### Computed values for nitrogen interstitials: gap between filled and empty levels and maximum atomic spin moment

For each of 10 nitrogen interstitials, the table gives the gap between filled and empty levels and maximum atomic spin moment as calculated with PBE in SIESTA. Before these calculations, the crystal structures were relaxed with PBEsol.

```
crystal    crystal structure                            defect  gap between filled and empty levels (eV)  max. spin moment of an atom (μB)
Hf3N4                  I-43d  N interstitial, cell of 29 atoms                                     0.000                             0.221
ScAlN2                P4/mmm  N interstitial, cell of 33 atoms                                     0.000                             0.261
RbC2N3                  Pbcm  N interstitial, cell of 25 atoms                                     0.832                             0.297
ScAlIn2N4               C2/m  N interstitial, cell of 33 atoms                                     0.577                             0.311
GaN                     R-3m  N interstitial, cell of 29 atoms                                     0.000                             0.324
Hf3Ge3N8                  R3  N interstitial, cell of 29 atoms                                     0.392                             0.357
Si3N4                  I-43d  N interstitial, cell of 29 atoms                                     0.223                             0.388
Hf2SN2                  Immm  N interstitial, cell of 26 atoms                                     0.411                             0.398
Ge3N4                 P6_3/m  N interstitial, cell of 29 atoms                                     0.412                             0.405
BN                  wurtzite  N interstitial, cell of 37 atoms                                     0.000                             0.516
```

The largest maximum atomic spin moment in the table belongs to the N interstitial in BN, at 0.516 μB, and the smallest to the N interstitial in Hf3N4, at 0.221 μB. There is no evident connection here between maximum atomic spin moment and gap between filled and empty levels.